**Formation energy and volume per atom of crystals that contain carbon**

For 13 crystals that contain carbon, the formation energy and volume per atom were obtained from PET-OMat-S calculations carried out with UPET, and the results are collected in the following table. The mean atomic mass is obtained from the formula, not from the computational results.

\begin{tabular}{lrrr}
\hline
crystal & mean atomic mass (u) & formation energy (eV/atom) & volume per atom (Å³) \\
\hline
ReC2 (P6\_3/mmc) & 70.1 & 1.284 & 9.541 \\
Ti2CrC2N (I4mm) & 31.0 & -0.811 & 9.562 \\
CrW2MoC4 (Cm) & 70.5 & -0.115 & 10.017 \\
HfTiSi8C10 (Cm) & 28.6 & -0.150 & 11.283 \\
Ta2NbC3 (C2/m) & 81.8 & -0.606 & 11.303 \\
ZrTa2C3 (I4/mmm) & 81.5 & -0.749 & 11.754 \\
TiTa5C3N3 (Imm2) & 85.9 & -0.763 & 11.777 \\
Ti3TaNb2C6 (P-6m2) & 48.5 & -0.002 & 11.904 \\
ZrHf2C3 (C2/m) & 80.7 & -0.974 & 12.704 \\
Mo2AlC (P6\_3/mmc) & 57.7 & -0.202 & 13.392 \\
Ti4Al2CN (P-3m1) & 33.9 & -0.967 & 13.645 \\
Ba3Hf3Al2C2 (P-4m2) & 102.5 & 0.297 & 25.362 \\
Ca3TeC (Pm-3m) & 52.0 & -0.568 & 25.396 \\
\hline
\end{tabular}

In these data the volume per atom shows no consistent dependence on the formation energy. The volume per atom ranges from 9.541 Å³ for ReC2 to 25.396 Å³ for Ca3TeC. For the 3 crystals that contain aluminium, the volume per atom averages 17.466 Å³. The other crystals have a mean value of 12.524 Å³.

Not every crystal considered here is necessarily one that can be made, because calculations of this kind do not show this, and some exist only on paper.